For 11 point defects in crystals that contain gallium, the table gives change in volume per atom and distance to the site's neighbours. The values come from SevenNet-l3i5 calculations that I run in SevenNet.

```
crystal,crystal structure,defect,change in volume (%),mean distance to neighbours (Å)
Al2GaN3,P3m1,"C-doped, cell of 48 atoms",0.495,1.9236
GaInAsP,Cm,12.5% Te,1.698,2.7447
AlGa3Sb4,P3m1,25% Sn,-0.018,2.6960
Ga2TeS2,I4_1md,25% As,-0.983,2.4150
GaMo2C,P6_3/mmc,"Sn-doped, cell of 32 atoms",1.314,2.9723
Ga3SbAs2,P3m1,12.5% Ge,-0.859,2.4642
GaInP2,R3m,6.25% Ge,0.972,2.5454
Ga4Sb3P,P-43m,"Pb-doped, cell of 32 atoms",2.872,2.8838
AgGaS2,I-42d,25% Cd,1.569,2.5952
Al2GaAs3,Immm,25% Si,-0.589,2.5371
AlGa2InSb4,Pm,12.5% Te,0.783,2.8436
```

The change in volume per atom ranges from -0.983 % for Ga2TeS2 with 25% As up to 2.872 % for Pb-doped Ga4Sb3P. Crystals with a larger distance to the site's neighbours mostly have a larger change in volume per atom as well, though not without exception. Against this tendency, AlGa2InSb4 with 12.5% Te has a larger distance to the site's neighbours than AgGaS2 with 25% Cd (2.8436 Å against 2.5952 Å) and yet a smaller change in volume per atom (0.783 % against 1.569 %). Compare Pb-doped Ga4Sb3P and AlGa2InSb4 with 12.5% Te. Their distance to the site's neighbours is nearly equal, 2.8838 Å against 2.8436 Å, yet the change in volume per atom is 2.872 % for the one and 0.783 % for the other.